For 10 crystals that contain chlorine, the table gives the band gaps as calculated with LDA in FLEUR MaX-R8.1. Structures were not relaxed with the method used here but earlier, with PBE+D3(BJ). Mean atomic masses come straight from the formula, not from the calculations.

```
crystal,band gap (eV),mean atomic mass (u)
MgCl2 (R-3m),5.17,32
Mg2ZnCl6 (C2/m),4.34,36
TiCl4 (P2/c),2.30,38
AlCuBr2Cl2 (Cm),1.45,54
CuCl (wurtzite),0.50,49
InCuAsCl (R3m),0.00,72
YZrCl2 (R3m),0.00,63
HfSbCl (P3m1),0.00,112
TaAsCl (P-6m2),0.00,97
AlAgPCl (R3m),0.00,50
```

A larger band gap mostly goes with a lower mean atomic mass in this table. AlCuBr2Cl2 goes against this tendency. Its band gap is larger than that of CuCl (1.45 eV against 0.50 eV), yet its mean atomic mass, 54 u, is higher than the 49 u of CuCl.

Usually, the band gaps calculated with LDA fall below the measured ones.